Calculations with PBE, run in the unnamed code, supplied the surface energy, work function and mean nearest-neighbour distance of the 13 films with (11-20) faces that contain carbon collected in the table below.

```
crystal            crystal structure   film  surface energy (J/m²)  work function (eV)  mean nearest-neighbour distance (Å)
Ge2Sn3C(11-20)                  P3m1  6.2 Å                  0.298                4.39                                 2.40
TiSiC2(11-20)                   P3m1  4.8 Å                  2.095                4.14                                 1.89
GeC(11-20)                      R-3m  6.5 Å                  1.293                4.63                                 1.72
Si2Ge5C3(11-20)                  R3m  3.5 Å                  0.461                4.69                                 1.95
ZrHf3CN3(11-20)                  R3m  8.1 Å                  2.875                3.22                                 2.19
Hf3NbC4(11-20)                  R-3m  4.9 Å                  3.536                3.70                                 2.22
Ti3NbAl2C2(11-20)               P3m1  4.6 Å                  2.455                3.73                                 2.22
HfNb2VC4(11-20)                  R3m  6.3 Å                  3.021                3.83                                 2.07
Si3GeSnC3(11-20)                P3m1  8.4 Å                  0.772                4.66                                 1.95
Si5C3(11-20)                     R3m  6.4 Å                  1.442                4.75                                 1.84
Ge3C(11-20)                    P-6m2  5.5 Å                  0.168                4.48                                 2.12
VSiC2(11-20)                    P3m1  6.3 Å                  2.174                4.36                                 1.85
TiTaC2(11-20)                   R-3m  4.7 Å                  3.645                3.98                                 2.14
```

The largest work function in the table belongs to Si5C3(11-20), at 4.75 eV, while ZrHf3CN3(11-20) sits at the other end with 3.22 eV. As a rule, crystals with a higher surface energy here have a smaller work function, though the pattern is not without exceptions.

Si5C3(11-20) and Ge2Sn3C(11-20) go against the tendency: Si5C3(11-20) has the higher surface energy of the two (1.442 J/m² against 0.298 J/m²), while its work function is larger (4.75 eV against 4.39 eV). A mean work function of 3.58 eV for the 3 crystals that contain hafnium stands against 4.38 eV for all the others.